**Results for crystals of three elements (minimum direct gap and effective hole mass)**

For this table I ran SIESTA 5.4.2 with LDA on 11 crystals of three elements and took their minimum direct gap and effective hole mass from the output. The structures themselves come from an earlier relaxation with PBE+D3(BJ). Keep in mind that the mean atomic mass is not a computed result. It is fixed by the composition.

```
crystal   structure  mean atomic mass (u)  minimum direct gap (eV)  hole mass (mₑ)
Ga2SeS         P3m1                 62.62                    0.889             0.3
WMoO4         P-3m1                 57.30                    1.222             0.5
Sn4SeS7        P3m1                 64.85                    1.079             0.6
ZrHf4S10       C2/m                 75.05                    0.762             0.6
AgSbO2         P4mm                 65.41                    0.904             0.6
Mo3SeS5          Cm                 58.57                    1.307             0.7
Mo2SeS3        P3m1                 61.18                    1.391             0.8
InB5N6          R32                 21.08                    3.086             0.9
TaSbF8         P2/m                 45.47                    2.507             1.3
ScAuCl4        C2/m                 63.95                    1.074             1.7
Mo4Te5S3         Pm                 93.17                    0.928             2.2
```

I see a general trend: a higher mean atomic mass usually comes with a smaller minimum direct gap. I'd point out Sn4SeS7 and Ga2SeS as a counterexample. Sn4SeS7 has a mean atomic mass of 64.85 u and Ga2SeS one of 62.62 u, while their minimum direct gaps are 1.079 eV and 0.889 eV, so the minimum direct gap of Sn4SeS7 is larger. Mo2SeS3 and WMoO4 likewise do not fit. Although the mean atomic mass of Mo2SeS3 is higher (61.18 u versus 57.30 u), Mo2SeS3 has a minimum direct gap of 1.391 eV, which is larger than the 1.222 eV I got for WMoO4. I averaged the minimum direct gap separately: 1.059 eV for the 6 crystals that contain sulfur, and 1.759 eV for the rest. InB5N6 comes out on top in minimum direct gap at 3.086 eV, while ZrHf4S10 sits at the bottom with 0.762 eV.